Comparing crystals that contain gallium by band gap and mean nearest-neighbour distance

For 10 crystals that contain gallium, the table gives the band gap and mean nearest-neighbour distance as calculated with PBE. The calculations were run in SIESTA. No calculation is involved in the mean atomic mass, which is obtained from the formula.

```
crystal           band gap (eV)  mean nearest-neighbour distance (Å)  mean atomic mass (u)
GaAlN2 (Pmn2_1)           2.768                                1.920                 31.18
ScGaN2 (C2/m)             1.200                                2.164                 35.67
Ga4AsP3 (R3m)             1.021                                2.412                 55.84
Sc3GaN4 (R-3m)            0.549                                2.225                 32.58
Sc3GaInN5 (I4mm)          0.510                                2.193                 38.94
GaIn2Sb3 (P3m1)           0.000                                2.791                110.77
GaInP2 (R-3m)             0.000                                2.657                 61.62
Ga4AsPN2 (Pmm2)           0.000                                2.160                 51.60
Li2GaPd (F-43m)           0.000                                2.652                 47.51
Ga3InB (Pm-3m)            0.000                                2.459                 66.96
```

As a general tendency, the band gap and the mean atomic mass move in opposite directions: crystals whose band gap is larger usually have a lower mean atomic mass. This does not hold for Ga4AsP3 and Sc3GaInN5. Although Ga4AsP3 has the larger band gap of the two (1.021 eV against 0.510 eV), its mean atomic mass is higher, at 55.84 u against 38.94 u.